For 9 films with (010) faces, the surface energy and work function were calculated with LDA in Quantum ESPRESSO, and the results are collected in the following table.

| crystal | crystal structure | film | surface energy (J/m²) | work function (eV) |
|---|---|---|---|---|
| Nb2S5(010) | Pmmn | 22.6 Å | 0.558 | 5.64 |
| PdPtSe2S2(010) | P2_1/c | 8.3 Å | 0.608 | 5.45 |
| AgSe(010) | C2/c | 4.1 Å | 0.831 | 5.45 |
| AuSe(010) | C2/m | 7.5 Å | 0.969 | 5.35 |
| NiGe(010) | Pnma | 5.1 Å | 1.818 | 4.80 |
| NiPdSi2(010) | Pmn2_1 | 10.7 Å | 2.062 | 4.96 |
| Fe2Co(010) | Cmmm | 11.8 Å | 2.913 | 5.21 |
| NbWMo(010) | Fmm2 | 4.5 Å | 3.109 | 4.77 |
| TaNbN2(010) | Imm2 | 5.7 Å | 3.735 | 4.90 |

In general, a larger work function is accompanied by a lower surface energy, although the relation is not strict. Comparison of Fe2Co(010) with NiGe(010) shows a departure from this pattern. The work function of Fe2Co(010) is larger (5.21 eV compared with 4.80 eV), whereas its surface energy is higher (2.913 J/m² compared with 1.818 J/m²). The 3 crystals that contain selenium have a mean surface energy of 0.803 J/m², while the mean for the remaining crystals is 2.366 J/m². Among the crystals listed, TaNbN2(010) has the highest surface energy, at 3.735 J/m², whereas the lowest surface energy, 0.558 J/m², belongs to Nb2S5(010).